Computed Poisson's ratio, shear modulus, mean nearest-neighbour distance and bulk modulus for a set of crystals that contain nitrogen

Calculations with SevenNet-0 in SevenNet 0.13.0 provided the Poisson's ratio, shear modulus, mean nearest-neighbour distance and bulk modulus of 13 crystals that contain nitrogen, which are presented in the following table.

| crystal | structure | Poisson's ratio | shear modulus (GPa) | mean nearest-neighbour distance (Å) | bulk modulus (GPa) |
|---|---|---|---|---|---|
| Ti2CN | P4/mmm | 0.2507 | 159 | 2.143 | 266.30 |
| BaZrN2 | R-3m | 0.2705 | 73 | 2.434 | 134.10 |
| Si3Ge3N8 | C2 | 0.2788 | 114 | 1.772 | 220.20 |
| Mg2SiSnN4 | Pc | 0.2811 | 73 | 1.884 | 142.17 |
| Y3InN4 | R-3m | 0.3107 | 61 | 2.426 | 140.03 |
| Zr2TeN | P4/mmm | 0.3154 | 60 | 2.672 | 142.97 |
| NbVCN | P3m1 | 0.3292 | 103 | 2.139 | 267.34 |
| Al3GaIn2P3N3 | Cm | 0.3416 | 29 | 2.084 | 82.38 |
| TaVN2 | Amm2 | 0.3417 | 114 | 2.107 | 321.86 |
| Sc4InN5 | R3m | 0.3500 | 47 | 2.119 | 141.28 |
| Cd2Ge2N3Cl3 | R3 | 0.3526 | 20 | 2.151 | 60.11 |
| ZnSiN2 | P-6m2 | 0.3811 | 50 | 1.968 | 192.68 |
| Hf2MoCN2 | P-3m1 | 0.3839 | 73 | 2.241 | 289.37 |

Zr2TeN shows the largest mean nearest-neighbour distance in the set, 2.672 Å, while the smallest mean nearest-neighbour distance, 1.772 Å, is found for Si3Ge3N8. The data do not indicate a systematic dependence of the bulk modulus on the mean nearest-neighbour distance. Although Ti2CN and Sc4InN5 are close in mean nearest-neighbour distance, at 2.143 Å and 2.119 Å, their bulk modulus differs markedly, being 266.30 GPa and 141.28 GPa respectively.